The minimum direct gaps of crystals that contain gallium

In this table you will find 10 crystals that contain gallium. I computed their minimum direct gaps with PBE+D3, running GPAW. These values rest on structures that had already been relaxed, using PBE rather than the present method. Unlike the other values, the mean atomic mass follows from the chemical formula and not from the calculations.

| crystal | structure | minimum direct gap (eV) | mean atomic mass (u) |
|---|---|---|---|
| GaInAsP | P3m1 | 0.1 | 72.6 |
| GaInAsP | R3m | 0.2 | 72.6 |
| Ga3As2P | Imm2 | 0.6 | 65.0 |
| ZnGa4CdO8 | C2/m | 0.7 | 41.8 |
| GaAl3As4 | Pm | 1.0 | 56.3 |
| Al2GaInN4 | P3m1 | 1.2 | 36.8 |
| AlGa3As2P2 | Pm | 1.2 | 56.0 |
| Al2Ga4As3P3 | P-4m2 | 1.2 | 54.2 |
| AlGaInP3 | Imm2 | 1.4 | 50.7 |
| AlGa5P6 | P3m1 | 1.7 | 46.8 |

As a rough rule, the higher the mean atomic mass, the smaller the minimum direct gap, with some exceptions. I would point to AlGa3As2P2 and ZnGa4CdO8 as a case that goes against this. Although AlGa3As2P2 has the higher mean atomic mass (56.0 u, compared with 41.8 u), its minimum direct gap (1.2 eV) is larger than that of ZnGa4CdO8 (0.7 eV).

Among the 6 crystals that contain aluminium, the minimum direct gap averages 1.3 eV. Among the others it averages 0.4 eV. Of the crystals in the table, AlGa5P6 has the largest minimum direct gap (1.7 eV) and GaInAsP (P3m1) the smallest (0.1 eV). Keep in mind that some of these crystals exist only on paper, and calculations like these do not show which of them can be made.